**Mean nearest-neighbour distance, lattice parameter c and formation energy for crystals of space group I-42d that contain selenium**

The following mean nearest-neighbour distance, lattice parameter c and formation energy of 15 crystals of space group I-42d that contain selenium come from calculations I ran in UPET 0.3.1 with PET-OMAD-S.

```
crystal  mean nearest-neighbour distance (Å)  c (Å)  formation energy (eV/atom)
LiInSe2                                2.545  11.66                       -0.84
InCuSe2                                2.449  11.61                       -0.40
Zn2SeS                                 2.353  10.98                       -0.75
Mg2TeSe                                2.633  12.36                       -1.01
LiTlSe2                                2.558  12.01                       -0.59
GaCuSe2                                2.394  11.07                       -0.45
MgCdSe2                                2.586  12.05                       -0.89
InAgSe2                                2.608  11.85                       -0.37
Hg2TeSe                                2.705  12.63                       -0.16
TlCuSe2                                2.463  11.76                       -0.21
AlCuSe2                                2.396  11.02                       -0.60
AlAgSe2                                2.455  11.04                       -0.57
Cd2TeSe                                2.685  12.55                       -0.46
AlAuSe2                                2.456  11.17                       -0.42
Mg2SeS                                 2.481  11.56                       -1.31
```

Crystals with a larger lattice parameter c mostly have a larger mean nearest-neighbour distance as well. InCuSe2 and AlAuSe2 go against this: InCuSe2 has the larger lattice parameter c of the two (11.61 Å against 11.17 Å), yet its mean nearest-neighbour distance is smaller (2.449 Å against 2.456 Å). Down the group, the mean nearest-neighbour distance grows steadily: AlCuSe2 2.396 Å, AlAgSe2 2.455 Å, AlAuSe2 2.456 Å. Of all entries, Hg2TeSe shows the largest mean nearest-neighbour distance (2.705 Å) and Zn2SeS the smallest (2.353 Å).